**A look at crystals that contain tungsten through their Fermi velocity and basal-plane Drude plasma energy**

For 8 crystals that contain tungsten, we calculated the Fermi velocity and basal-plane Drude plasma energy with r2SCAN, using the unnamed code. The results are collected in the table that follows.

| crystal | structure | mean Fermi velocity (×10⁵ m/s) | basal-plane Drude plasma energy (eV) |
|---|---|---|---|
| ZrWGe2 | P-6m2 | 3.91 | 4.5 |
| Ta2PtW | P4/mmm | 4.05 | 5.0 |
| HfWC2 | P-3m1 | 4.02 | 3.9 |
| WMoSiB | P3m1 | 3.64 | 4.5 |
| HfWSi | P3m1 | 3.43 | 3.4 |
| TiWGe2 | P4mm | 5.23 | 6.1 |
| VWC2 | P-3m1 | 3.44 | 5.0 |
| TiW3 | P4/mmm | 5.92 | 7.1 |

The basal-plane Drude plasma energy ranges from 3.4 eV for HfWSi up to 7.1 eV for TiW3. As a rule of thumb, the Fermi velocity follows the basal-plane Drude plasma energy here. A crystal whose basal-plane Drude plasma energy is higher mostly has a Fermi velocity that is higher. One exception is VWC2. Its basal-plane Drude plasma energy of 5.0 eV is higher than the 3.9 eV of HfWC2, but its Fermi velocity, at 3.44 ×10⁵ m/s, is lower than that of HfWC2, at 4.02 ×10⁵ m/s.